For 9 nitrogen-doped crystals, the table gives the maximum gap near the Fermi level, distance to the site's neighbours and substitution energy as calculated with PBEsol using the unnamed plane-wave code.

| crystal | crystal structure | defect | max. gap near the Fermi level (eV) | mean distance to neighbours (Å) | substitution energy (eV) |
|---|---|---|---|---|---|
| MgZn6CdO8 | Cm | N-doped, cell of 32 atoms | 0.55 | 1.9808 | 4.7 |
| CaC2 | C2/m | N-doped, cell of 24 atoms | 1.75 | 1.1859 | -1.7 |
| ThO2 | I4/mmm | N-doped, −2% biaxial strain in the (001) plane, cell of 24 atoms | 3.71 | 2.3937 | 5.8 |
| CdSnO3 | R-3 | N-doped, cell of 40 atoms | 0.46 | 2.1501 | 4.7 |
| TiSiGeSnO8 | Imm2 | N-doped, cell of 36 atoms | 0.93 | 1.9679 | 4.5 |
| ZnSnP2 | I-42d | N-doped, cell of 32 atoms | 0.32 | 2.1218 | 1.1 |
| BaTiO3 | Pmm2 | N-doped, +0.8% biaxial strain in the (100) plane, cell of 40 atoms | 1.00 | 1.9933 | 5.2 |
| ScAl3O6 | R3 | N-doped, cell of 40 atoms | 3.69 | 2.0257 | 5.4 |
| Sr2ZrHfO6 | I4/m | N-doped, cell of 40 atoms | 3.13 | 2.1180 | 5.7 |

The largest maximum gap near the Fermi level is found for N-doped ThO2 and the smallest for N-doped ZnSnP2, with 3.71 eV and 0.32 eV. A higher substitution energy mostly goes with a larger maximum gap near the Fermi level. Compared with N-doped CaC2, N-doped CdSnO3 has the higher substitution energy (4.7 eV against -1.7 eV) and still the smaller maximum gap near the Fermi level (0.46 eV against 1.75 eV). The 3 crystals that contain tin have a mean maximum gap near the Fermi level of 0.57 eV. The others average 2.31 eV.